# Crystals of space group P4/mmm: calculated maximum zone-centre phonon frequency without LO shift and mean nearest-neighbour distance

For 8 crystals of space group P4/mmm, we calculated the maximum zone-centre phonon frequency without LO shift and mean nearest-neighbour distance with AM05, using VASP. The results are given below.

```
crystal	max. phonon at Γ, no LO shift (cm⁻¹)	mean nearest-neighbour distance (Å)
SrMgTe2	164.23	3.1729
AgAu	164.50	2.8515
AuPd	195.88	2.8040
TiTaRu2	279.00	2.6552
TiRu2Mo	284.89	2.6146
Sr2TiPbO6	784.85	2.1491
Mg2ZrTiO6	891.18	2.1044
GaH2F	1714.00	1.7760
```

The ranking by maximum zone-centre phonon frequency without LO shift is the exact reverse of the ranking by mean nearest-neighbour distance for every crystal in the table. The maximum zone-centre phonon frequency without LO shift is highest for GaH2F (1714.00 cm⁻¹) and lowest for SrMgTe2 (164.23 cm⁻¹).